The following table collects distance to the site's neighbours, change in volume per atom and gap between filled and empty levels for 8 hydrogen-doped crystals that contain oxygen. These are calculated values, obtained with r2SCAN+D3(BJ) using the unnamed plane-wave code.

| crystal | crystal structure | defect | mean distance to neighbours (Å) | change in volume (%) | gap between filled and empty levels (eV) |
|---|---|---|---|---|---|
| SiO2 | C2/c | H-doped, cell of 36 atoms | 1.77 | 1.25 | 2.23 |
| GeO2 | P3_121 | H-doped, cell of 27 atoms | 1.81 | 1.80 | 1.07 |
| SrSiO3 | cubic perovskite | H-doped, cell of 40 atoms | 1.95 | 1.58 | 0.98 |
| HfO2 | Pca2_1 | H-doped, cell of 24 atoms | 2.21 | -0.45 | 0.54 |
| NaLiNb2O6 | R3 | H-doped, cell of 40 atoms | 2.17 | -0.14 | 0.00 |
| Sr2ZrHfO6 | I4/m | H-doped, cell of 30 atoms | 2.13 | 0.41 | 0.00 |
| Li2O | antifluorite | H-doped, cell of 48 atoms | 2.08 | 2.07 | 0.00 |
| In2Si2O7 | Fd-3m | H-doped, cell of 44 atoms | 2.00 | -0.06 | 0.00 |

The gap between filled and empty levels and the distance to the site's neighbours tend to move in opposite directions: where the gap between filled and empty levels is larger, the distance to the site's neighbours is mostly smaller. The tendency is not without exceptions. Compare H-doped HfO2 with H-doped Li2O: the gap between filled and empty levels of H-doped HfO2, 0.54 eV, is larger than the 0.00 eV of H-doped Li2O, and yet the distance to the site's neighbours of H-doped HfO2, 2.21 Å, is larger than that of H-doped Li2O, 2.08 Å. The mean gap between filled and empty levels is 1.07 eV for the 3 crystals that contain silicon, and 0.32 eV for those that do not.